Calculations with r2SCAN in the unnamed plane-wave code give the outward shift of the neighbours and density of states near the Fermi level for the 9 point defects in crystals that contain zirconium in the table below.

```
crystal     crystal structure                                              defect  mean outward shift of neighbours (Å)  DOS within 0.4 eV of the Fermi level (states/eV per atom)
Zr2HfTi2N5                 Cm   Ti-on-Zr antisite (site 2 of 2), cell of 30 atoms                                 -0.05                                                      0.380
Zr2W2C3                   R3m           C vacancy (site 1 of 3), cell of 27 atoms                                  0.01                                                      0.365
ZrHfTiN3                 P3m1                 Ti-on-Hf antisite, cell of 24 atoms                                 -0.02                                                      0.362
ZrTiSi2                Pmc2_1                 Ti-on-Zr antisite, cell of 32 atoms                                 -0.05                                                      0.358
Zr3Ti4N7                 C2/m          Ti vacancy (site 2 of 2), cell of 41 atoms                                  0.12                                                      0.354
ZrHf3WMoN6                 R3                        Mo vacancy, cell of 47 atoms                                  0.10                                                      0.309
Zr3NbC2N2                R-3m                 Zr-on-Nb antisite, cell of 32 atoms                                  0.04                                                      0.297
ZrHf3N4                 Pm-3m                        Hf vacancy, cell of 31 atoms                                  0.07                                                      0.282
Zr2Hf4C3N3                 Cm  Hf vacancy (next to 3 C and 3 N), cell of 23 atoms                                  0.12                                                      0.137
```

The outward shift of the neighbours and the density of states near the Fermi level tend to move in opposite directions: crystals with a larger outward shift of the neighbours usually have a lower density of states near the Fermi level. One exception: the Ti vacancy in Zr3Ti4N7 has a larger outward shift of the neighbours than the Hf vacancy in ZrHf3N4 (0.12 Å against 0.07 Å), while its density of states near the Fermi level is higher (0.354 states/eV per atom against 0.282 states/eV per atom).